### Surface energy and density of states near the Fermi level for a set of films that contain silver

For 8 films that contain silver we computed the surface energy and density of states near the Fermi level at the PBE level in FLEUR. The results are given in the following table.

| crystal | crystal structure | film | surface energy (J/m²) | DOS within 0.2 eV of the Fermi level (states/eV per atom) |
|---|---|---|---|---|
| CdAg2(001) | Immm | 18.0 Å | 0.845 | 0.3 |
| AgAu(110) | P4/mmm | 12.3 Å | 0.883 | 0.3 |
| Ag3Sn(100) | Pmmn | 12.2 Å | 0.571 | 0.3 |
| ScAg(110) | CsCl type | 4.9 Å | 1.109 | 1.3 |
| Zr2Ag(001) | I4/mmm | 12.1 Å | 2.317 | 1.4 |
| Mg2Ag5(001) | C2/m | 19.8 Å | 0.981 | 0.3 |
| AlAg(11-20) | R-3m | 7.4 Å | 0.792 | 0.3 |
| Ti2Ag(001) | I4/mmm | 6.0 Å | 2.738 | 2.4 |

Of all the crystals listed, Ti2Ag(001) has the highest surface energy at 2.738 J/m², while Ag3Sn(100) has the lowest at 0.571 J/m². Broadly speaking, the crystals whose surface energy is higher are also the ones whose density of states near the Fermi level is higher.